Below are the maximum atomic spin moment, defect formation energy and gap between filled and empty levels for 8 point defects in crystals that contain aluminium. I computed every value with PBEsol in VASP.

```
crystal    crystal structure                                                                 defect  max. spin moment of an atom (μB)  defect formation energy (eV)  gap between filled and empty levels (eV)
AlGa2P3                 P3m1                       Ga-on-P antisite (site 1 of 6), cell of 36 atoms                               0.0                           2.5                                     0.000
Al2AsP                 P-4m2                                           As vacancy, cell of 31 atoms                               0.0                           3.7                                     0.000
AlAs                  Cmc2_1  As vacancy, −1% biaxial strain in the (10-10) plane, cell of 31 atoms                               0.1                           3.0                                     0.000
AlGaIn2N4                I-4                             In vacancy (site 1 of 2), cell of 31 atoms                               0.2                           5.6                                     0.000
AlGaB4N6                  Pm                              B vacancy (site 3 of 4), cell of 23 atoms                               0.3                           7.3                                     0.000
AlGaO3                   R3m                             Ga vacancy (6-fold site), cell of 39 atoms                               0.4                           8.9                                     0.000
AlN              zinc blende                                       N interstitial, cell of 33 atoms                               0.4                           8.2                                     0.166
Al2B3N5                   C2                              B vacancy (site 2 of 2), cell of 29 atoms                               0.4                           7.6                                     0.356
```

On the whole the defect formation energy goes up with the maximum atomic spin moment, with some exceptions. The As vacancy in AlAs and the As vacancy in Al2AsP do not fit the trend: maximum atomic spin moment 0.1 μB against 0.0 μB, yet defect formation energy 3.0 eV against 3.7 eV, so the defect formation energy of the As vacancy in AlAs is lower. The 4 crystals that contain nitrogen have a mean maximum atomic spin moment of 0.3 μB, the others one of 0.1 μB. I treat the defects as neutral and take the pure elements as the reservoir for added or removed atoms.